The table lists the calculated density of states near the Fermi level and change in volume per atom of 9 point defects in crystals that contain titanium, obtained with rev-vdW-DF2 in CP2K 2026.2.

\begin{tabular}{lrrrr}
\hline
crystal & crystal structure & defect & DOS within 0.4 eV of the Fermi level (states/eV per atom) & change in volume (\%) \\
\hline
TiSn2Se5S & Cm & Sb-doped, cell of 27 atoms & 0.32 & 0.501 \\
TiSnSe2S2 & P2/m & Sb-doped, cell of 24 atoms & 0.32 & 0.307 \\
TiNbAlC & P-3m1 & 25\% Hf & 0.35 & 2.156 \\
Ti2O3 & R-3c & 16.7\% F & 0.43 & 1.990 \\
HfTi2N3 & Immm & 6.67\% P & 0.43 & 4.007 \\
TiTaSiGe & Pmm2 & 12.5\% Al & 0.52 & -0.099 \\
HfTi3N2 & Amm2 & 8.33\% Sn & 0.54 & 2.794 \\
TiSi & Cmmm & 25\% Hf & 0.62 & 5.854 \\
YTiSi & P4/nmm & 25\% V & 1.04 & -1.887 \\
\hline
\end{tabular}

The change in volume per atom and the density of states near the Fermi level show no clear relation in this table.